## Effective electron mass and minimum direct gap of crystals that contain platinum

The data set covers 14 crystals that contain platinum. For each of them the table gives the effective electron mass and minimum direct gap, calculated with PBEsol in VASP.

```
crystal,electron mass (mₑ),minimum direct gap (eV)
Rb4TiPtF12 (P-3m1),3.48,2.699
Cs2PtCl6 (Fm-3m),0.83,1.957
Rb4HfPtBr12 (P-3m1),0.82,1.429
Ca2PtO4 (Pbam),1.00,1.341
Pt4SbP7 (R3),0.21,1.253
Ti2Pt2SiGe (R3m),0.54,1.195
Ca2TiPtO6 (C2/m),0.83,1.148
K2PtI3Br (Amm2),0.55,1.105
Mg2Pt3O8 (P6_3mc),1.36,1.089
Ti4PdPt3Si4 (P-43m),0.51,0.880
Pt4TeS7 (R3m),0.35,0.843
Pt4Te3SeS4 (R3m),0.35,0.683
Pt2GeCO2 (Pc),0.40,0.666
NbInPt (half-Heusler),0.12,0.512
```

The minimum direct gap is largest for Rb4TiPtF12, at 2.699 eV, and smallest for NbInPt, at 0.512 eV. Most crystals with a larger effective electron mass also come out with a larger minimum direct gap. Against this tendency, the minimum direct gap of Mg2Pt3O8 (1.089 eV) is smaller than that of Rb4HfPtBr12 (1.429 eV), although Mg2Pt3O8 has a larger effective electron mass (1.36 mₑ against 0.82 mₑ). Ti4PdPt3Si4 is a further exception when compared with Pt4SbP7. Its effective electron mass of 0.51 mₑ is larger than the 0.21 mₑ of Pt4SbP7, and still its minimum direct gap of 0.880 eV is smaller than the 1.253 eV of Pt4SbP7.